## Table of maximum shift of a host atom, outward shift of the neighbours and defect formation energy for germanium vacancies in crystals that contain tin

Listed are 16 germanium vacancies in crystals that contain tin with their maximum shift of a host atom, outward shift of the neighbours and defect formation energy, all calculated with r2SCAN as implemented in the unnamed code.

```
crystal      crystal structure                                                defect  max. shift of a host atom (Å)  mean outward shift of neighbours (Å)  defect formation energy (eV)
SiGeSn2                   P3m1  Ge vacancy (next to 3 Si and 1 Sn), cell of 31 atoms                          2.046                                -0.512                         1.963
Si3Ge5Sn2                 Imm2            Ge vacancy (site 2 of 3), cell of 29 atoms                          1.807                                -0.485                         2.433
Si2Ge7Sn5                  R3m            Ge vacancy (site 4 of 7), cell of 41 atoms                          0.922                                -0.471                         1.302
Si5Ge7Sn2                 Imm2            Ge vacancy (site 2 of 4), cell of 27 atoms                          1.825                                -0.456                         2.280
Si2GeSnC2                 P3m1            Ge vacancy (site 1 of 2), cell of 47 atoms                          0.462                                -0.432                         0.098
Ge15Sn                    P3m1           Ge vacancy (site 6 of 15), cell of 47 atoms                          0.334                                -0.317                         2.840
Si5Ge4Sn                  Imm2  Ge vacancy (next to 2 Ge and 2 Si), cell of 49 atoms                          0.413                                -0.286                         3.449
Ge3Sn                   Pmn2_1            Ge vacancy (site 5 of 6), cell of 31 atoms                          0.377                                -0.267                         1.915
SiGeSn                    P3m1           Ge vacancy (next to 4 Sn), cell of 23 atoms                          0.413                                -0.245                         1.750
Si7Ge4Sn                    Cm            Ge vacancy (site 1 of 4), cell of 23 atoms                          0.655                                -0.217                         1.924
SiGe6Sn5                  P31m            Ge vacancy (site 1 of 3), cell of 35 atoms                          0.438                                -0.207                         2.158
Si4Ge3Sn                  P3m1            Ge vacancy (site 2 of 3), cell of 31 atoms                          0.200                                -0.092                         2.708
Si2Ge3SnN8                  Pm            Ge vacancy (site 3 of 3), cell of 27 atoms                          0.215                                 0.049                         8.997
GeSn2Te4                  C2/m                          Ge vacancy, cell of 34 atoms                          0.245                                 0.056                         0.051
SiGe3Sn2N8                 R3m                          Ge vacancy, cell of 27 atoms                          0.320                                 0.168                         6.765
Ge3SnTe2Se2                 Pm            Ge vacancy (site 1 of 3), cell of 31 atoms                          0.243                                 0.188                         0.383
```

The defect formation energies span 0.051 eV (the Ge vacancy in GeSn2Te4) to 8.997 eV (the Ge vacancy in Si2Ge3SnN8). In this set, defect formation energies and maximum shifts of a host atom vary without any clear connection. Only neutral defects are considered. The pure elements serve as the source and sink for added or removed atoms.